**Computed formation energy, density of states near the Fermi level and volume per atom of crystals that contain zirconium**

Here are the calculated formation energy, density of states near the Fermi level and volume per atom for 12 crystals that contain zirconium, obtained with LDA in GPAW. The mean atomic mass in the table is not a calculated result. It follows from the formula.

```
crystal	structure	formation energy (eV/atom)	mean atomic mass (u)	DOS within 0.2 eV of the Fermi level (states/eV per atom)	volume per atom (Å³)
ZrIr3	Cu3Au type	-0.751	167.0	0.7	14.8
Li5Zr2	R-3m	0.375	31.0	0.7	18.3
ZrV2W3	Cmmm	0.023	124.1	0.9	15.1
ZrSi3Ge2C2	P3m1	0.068	43.1	0.4	14.9
Zr2TiN3	I4/mmm	-2.133	45.4	0.4	10.8
ZrTaC2	P-6m2	-0.219	74.0	0.7	11.9
Zr2HfC3	I4/mmm	-0.977	66.2	0.1	12.3
Mg3Zr3Tl2	Amm2	-0.113	94.4	0.8	20.8
ZrHfC2	R-3m	-0.987	73.4	0.1	12.2
ZrC	R-3m	0.216	51.6	0.6	15.9
ZrN	zinc blende	-1.755	52.6	0.3	14.5
ZrTa3Si4	Pmm2	-0.365	93.3	0.4	15.8
```

- Of the crystals in the table, Mg3Zr3Tl2 has the largest volume per atom, 20.8 Å³, and Zr2TiN3 the smallest volume per atom, 10.8 Å³.
- On the whole, the formation energy is higher where the volume per atom is larger.
- Not every pair follows the tendency. ZrN has a larger volume per atom than ZrTaC2 (14.5 Å³ against 11.9 Å³), yet its formation energy of −1.755 eV/atom is lower than the −0.219 eV/atom of ZrTaC2.
- The same kind of exception occurs for Mg3Zr3Tl2 and ZrSi3Ge2C2. Although Mg3Zr3Tl2 has the larger volume per atom of the two (20.8 Å³ against 14.9 Å³), its formation energy is lower: −0.113 eV/atom against 0.068 eV/atom.